Results for crystals of space group R3m: volume per atom, formation energy and maximum zone-centre phonon frequency without LO shift

The table lists 10 crystals of space group R3m together with their volume per atom, formation energy and maximum zone-centre phonon frequency without LO shift. All values were calculated with PBEsol in VASP 6.6.1.

```
crystal	volume per atom (Å³)	formation energy (eV/atom)	max. phonon at Γ, no LO shift (cm⁻¹)
CaTiO3	11.5	-3.223	631.17
Sc2CdO4	13.3	-2.811	607.03
CaZn3O4	13.1	-1.765	597.69
Na2Li2SeS	20.7	-1.110	303.33
KSe3Cl	30.6	-0.402	294.26
RbO3F	19.3	-0.397	992.46
Ga3In2P5	22.2	-0.289	372.67
Al2CuAg	15.0	-0.040	337.16
ZnSnN2	13.5	0.021	621.57
In2CS	20.6	0.255	527.63
```

Of all the crystals here, RbO3F has the highest maximum zone-centre phonon frequency without LO shift, with 992.46 cm⁻¹. The lowest maximum zone-centre phonon frequency without LO shift is found for KSe3Cl, with 294.26 cm⁻¹. Compare the columns for volume per atom and maximum zone-centre phonon frequency without LO shift. Where the volume per atom is larger, the maximum zone-centre phonon frequency without LO shift is mostly lower. The tendency does not hold everywhere. Take RbO3F and CaZn3O4. The volume per atom of RbO3F is 19.3 Å³ and that of CaZn3O4 is 13.1 Å³, so RbO3F has the larger volume per atom. Even so, the maximum zone-centre phonon frequency without LO shift of RbO3F is higher than that of CaZn3O4, 992.46 cm⁻¹ compared with 597.69 cm⁻¹. Another exception is In2CS compared with Al2CuAg. In2CS has the larger volume per atom, 20.6 Å³ against 15.0 Å³. Yet its maximum zone-centre phonon frequency without LO shift is higher, 527.63 cm⁻¹ compared with 337.16 cm⁻¹. Of the crystals in the table, 4 contain oxygen. These have a mean maximum zone-centre phonon frequency without LO shift of 707.09 cm⁻¹. The other crystals have a mean of 409.44 cm⁻¹.